Mean nearest-neighbour distance, work function and surface energy in a set of films with (001) faces that contain nitrogen

For 8 films with (001) faces that contain nitrogen, the mean nearest-neighbour distance, work function and surface energy were calculated with PBEsol, using the unnamed code, and the results are collected in the following table.

```
crystal,crystal structure,film,mean nearest-neighbour distance (Å),work function (eV),surface energy (J/m²)
Ti2CN(001),Pmmn,12.0 Å,2.0750,3.95,4.00
YSc2N3(001),Immm,19.5 Å,2.2060,3.61,3.03
Ti2N(001),rutile,7.5 Å,1.9911,3.20,3.03
Ta4N5(001),I4/m,4.3 Å,2.0959,3.10,1.57
Hf3CN2(001),Immm,9.6 Å,2.1989,2.92,2.83
HfN(001),rock salt,4.5 Å,2.2212,2.88,1.74
ZrN(001),rock salt,11.4 Å,2.2350,2.39,1.60
LaNiBN(001),P4/nmm,7.4 Å,1.9090,2.13,0.99
```

Of the crystals listed, Ti2CN(001) has the largest work function, 3.95 eV, and LaNiBN(001) the smallest, 2.13 eV. A tendency can be seen in the table: a higher surface energy mostly comes with a larger work function. HfN(001) and Ta4N5(001) form an exception: with surface energy values of 1.74 J/m² and 1.57 J/m², the work function of HfN(001) (2.88 eV) is smaller than that of Ta4N5(001) (3.10 eV).